The table below lists the elastic constant C12, transverse speed of sound and maximum zone-centre phonon frequency without LO shift of 14 crystals of space group P-6m2, which I calculated with PET-OMAD-S in UPET.

| crystal | C12 (GPa) | transverse speed of sound (km/s) | max. phonon at Γ, no LO shift (cm⁻¹) |
|---|---|---|---|
| BaAlGa | 24.3 | 2.2 | 260.21 |
| Li6GaCu | 24.5 | 2.0 | 428.13 |
| Al3Rh | 52.8 | 2.9 | 348.40 |
| BaPdAs | 76.0 | 1.6 | 206.86 |
| Zr4AlSn | 96.0 | 2.7 | 277.10 |
| InCuPd2 | 107.0 | 1.7 | 234.30 |
| TiWSi2 | 136.4 | 3.0 | 430.76 |
| Al6RhIr | 151.6 | 2.6 | 413.59 |
| Zr5MoN6 | 154.5 | 4.1 | 624.26 |
| Zr3WN4 | 161.3 | 3.8 | 626.19 |
| HfNbV2N4 | 176.2 | 4.1 | 697.09 |
| Hf2NbMoN4 | 179.6 | 3.4 | 618.23 |
| VW3N4 | 201.8 | 3.3 | 573.05 |
| Ru6WMo | 222.1 | 3.3 | 255.23 |

As a rule, though with some exceptions, I find a higher transverse speed of sound for crystals whose maximum zone-centre phonon frequency without LO shift is higher. For Li6GaCu and Ru6WMo, the trend is reversed: Li6GaCu has the higher maximum zone-centre phonon frequency without LO shift of the two (428.13 cm⁻¹ and 255.23 cm⁻¹), but the transverse speed of sound of Li6GaCu (2.0 km/s) is lower than that of Ru6WMo (3.3 km/s). Of the crystals in the table, 5 contain nitrogen. Their mean maximum zone-centre phonon frequency without LO shift is 627.76 cm⁻¹, while that of the others is 317.18 cm⁻¹.